# How films with (100) faces that contain oxygen compare in surface energy and density of states near the Fermi level

The surface energy and density of states near the Fermi level shown for these 19 films with (100) faces that contain oxygen are calculated values, obtained with r2SCAN in VASP.

| crystal | crystal structure | film | surface energy (J/m²) | DOS within 0.2 eV of the Fermi level (states/eV per atom) |
|---|---|---|---|---|
| NbCrO4(100) | I-4m2 | 5.8 Å | 1.26 | 0.088 |
| Sr2FeCuSO3(100) | P4/nmm | 9.6 Å | 0.94 | 0.112 |
| TiWO4(100) | I-4m2 | 7.8 Å | 1.01 | 0.141 |
| ThAgPO(100) | P4/nmm | 5.9 Å | 1.58 | 0.189 |
| Ca2CuO3(100) | Immm | 9.7 Å | 1.61 | 0.207 |
| Ba2Cu3O5(100) | Cmmm | 5.9 Å | 0.75 | 0.273 |
| NbO2(100) | C2/m | 18.4 Å | 1.51 | 0.312 |
| CrO2(100) | P4_2/mnm | 8.8 Å | 1.32 | 0.334 |
| KLaNb2O6(100) | I-42m | 11.3 Å | 1.33 | 0.357 |
| LaTiO3(100) | Pnma | 11.2 Å | 1.25 | 0.424 |
| TaMoO4(100) | Cmmm | 10.4 Å | 1.03 | 0.453 |
| SrCu2O3(100) | Cmmm | 9.8 Å | 1.02 | 0.538 |
| Ba2IrO4(100) | I4/mmm | 10.0 Å | 1.05 | 0.578 |
| RuWO4(100) | Cmmm | 10.2 Å | 1.82 | 0.585 |
| RuO2(100) | rutile | 6.7 Å | 1.78 | 0.610 |
| NbWO4(100) | Cmmm | 7.0 Å | 1.52 | 0.702 |
| CaCu2O3(100) | Pmmn | 6.1 Å | 0.91 | 0.713 |
| IrRuO4(100) | P-42_1m | 8.9 Å | 2.13 | 0.752 |
| Sr2AlO4(100) | I4/mmm | 9.4 Å | 1.11 | 0.903 |

As far as this table goes, surface energy and density of states near the Fermi level appear unrelated. Of all the crystals listed, Sr2AlO4(100) has the highest density of states near the Fermi level (0.903 states/eV per atom) and NbCrO4(100) the lowest density of states near the Fermi level (0.088 states/eV per atom).